**Density, mean nearest-neighbour distance and formation energy in crystals of space group P6_3/mcm**

Calculations with PET-OMat-S in UPET 0.3.1 gave the density, mean nearest-neighbour distance and formation energy of 10 crystals of space group P6_3/mcm. The table shows the results.

| crystal | density (g/cm³) | mean nearest-neighbour distance (Å) | formation energy (eV/atom) |
|---|---|---|---|
| Sc5Pb3 | 7.14 | 2.9663 | −0.4719 |
| Sc5Sn3 | 5.12 | 2.9330 | −0.6920 |
| Hf5CoSn3 | 11.73 | 2.7776 | −0.3981 |
| Sc5Ge3 | 4.53 | 2.7694 | −0.8442 |
| Sc5Si3 | 3.26 | 2.7472 | −0.7666 |
| Ti5Ge3 | 5.85 | 2.5952 | −0.7008 |
| Ti2V3Ge3 | 6.44 | 2.5070 | −0.4036 |
| Mn5Ga3 | 7.17 | 2.5036 | −0.0286 |
| Mn5Ge3 | 7.44 | 2.4651 | −0.1287 |
| Zr3C2N | 6.77 | 2.3249 | −1.1067 |

The formation energy tends to follow the density. When the density is higher, the formation energy is mostly higher. An exception is Zr3C2N. Its density of 6.77 g/cm³ is higher than the 5.12 g/cm³ of Sc5Sn3. Its formation energy of −1.1067 eV/atom is lower than the −0.6920 eV/atom of Sc5Sn3. Hf5CoSn3 and Mn5Ga3 also break the trend. Hf5CoSn3 has the higher density, 11.73 g/cm³ compared with 7.17 g/cm³. But its formation energy, −0.3981 eV/atom, is lower than the −0.0286 eV/atom of Mn5Ga3. The formation energy is highest for Mn5Ga3, at −0.0286 eV/atom. It is lowest for Zr3C2N, at −1.1067 eV/atom. Compare Sc5Pb3 and Mn5Ga3. Their density is almost equal, at 7.14 g/cm³ and 7.17 g/cm³. Their formation energy differs, at −0.4719 eV/atom and −0.0286 eV/atom. Along Sc5Si3 −0.7666 eV/atom, Sc5Ge3 −0.8442 eV/atom, Sc5Sn3 −0.6920 eV/atom, Sc5Pb3 −0.4719 eV/atom, only one element is replaced, each time by the next one down its group. The formation energy changes direction along the way.